## Calculated values of minimum direct gap, mean nearest-neighbour distance and effective electron mass across crystals that contain chlorine

The data set covers 9 crystals that contain chlorine. For each of them the minimum direct gap, mean nearest-neighbour distance and effective electron mass were calculated in SIESTA with WC, and the results are listed in the table.

```
crystal             minimum direct gap (eV)  mean nearest-neighbour distance (Å)  electron mass (mₑ)
Rb2K3Cl5 (C2/m)                       5.346                               3.2188               0.384
NaCl (rock salt)                      5.092                               2.8139               0.395
Rb2SnCl6 (Fm-3m)                      2.012                               2.7053               0.439
NaAgCl2 (R3m)                         2.239                               2.5933               0.389
Li2PtCl6 (Fm-3m)                      1.327                               2.5370               0.500
BaPbC2S2N2Cl2 (Pm)                    2.843                               1.9760               0.808
CsClO3 (R3m)                          4.726                               1.8680               1.404
RbClO3 (R3m)                          4.608                               1.8320               1.156
KClO3 (R3m)                           4.507                               1.7940               1.072
```

A larger effective electron mass mostly goes together with a smaller mean nearest-neighbour distance in this set, with some exceptions. An example that runs the other way is CsClO3, whose effective electron mass of 1.404 mₑ is larger than the 1.072 mₑ of KClO3, while its mean nearest-neighbour distance, 1.8680 Å, is larger than the 1.7940 Å found for KClO3. Splitting the table into the 3 crystals that contain oxygen and all others gives mean effective electron masses of 1.211 mₑ and 0.486 mₑ, respectively. The effective electron mass ranges from 0.384 mₑ for Rb2K3Cl5 up to 1.404 mₑ for CsClO3.